## Computed Young's modulus and volume per atom for a set of crystals that contain nickel

This table contains calculated Young's modulus and volume per atom for 11 crystals that contain nickel. Method: EAM. Code: LAMMPS.

```json
[
  {"crystal": "Al5CoNi4", "structure": "P4/m", "Young's modulus (GPa)": 203.9, "volume per atom (Å³)": 11.4},
  {"crystal": "Fe3Ni2Pt", "structure": "P3m1", "Young's modulus (GPa)": 174.0, "volume per atom (Å³)": 11.5},
  {"crystal": "Al2CoNi", "structure": "P2_1", "Young's modulus (GPa)": 196.9, "volume per atom (Å³)": 11.7},
  {"crystal": "FeCoNiPt", "structure": "Imm2", "Young's modulus (GPa)": 136.7, "volume per atom (Å³)": 11.8},
  {"crystal": "Ni3Pd", "structure": "I4/mmm", "Young's modulus (GPa)": 159.0, "volume per atom (Å³)": 12.0},
  {"crystal": "CoNi2Pd", "structure": "P2/m", "Young's modulus (GPa)": 159.1, "volume per atom (Å³)": 12.1},
  {"crystal": "FeCo2Ni3Pd2", "structure": "Pm", "Young's modulus (GPa)": 148.0, "volume per atom (Å³)": 12.2},
  {"crystal": "FeNi4Pd2Pt", "structure": "Pmm2", "Young's modulus (GPa)": 138.9, "volume per atom (Å³)": 12.4},
  {"crystal": "FeCo2Ni2Pd3", "structure": "Pm", "Young's modulus (GPa)": 141.7, "volume per atom (Å³)": 12.7},
  {"crystal": "NiPd", "structure": "Pmmn", "Young's modulus (GPa)": 120.1, "volume per atom (Å³)": 13.1},
  {"crystal": "Ti4CoNiCu2", "structure": "P2_1/m", "Young's modulus (GPa)": 97.3, "volume per atom (Å³)": 14.5}
]
```

A higher Young's modulus mostly goes with a smaller volume per atom in these crystals. The trend does not hold for FeCo2Ni3Pd2 relative to FeCoNiPt: Young's modulus 148.0 GPa against 136.7 GPa, volume per atom 12.2 Å³ against 11.8 Å³. The crystal with the higher Young's modulus thus has the larger volume per atom. No crystal in the table exceeds Al5CoNi4 in Young's modulus (203.9 GPa), and none falls below Ti4CoNiCu2 (97.3 GPa).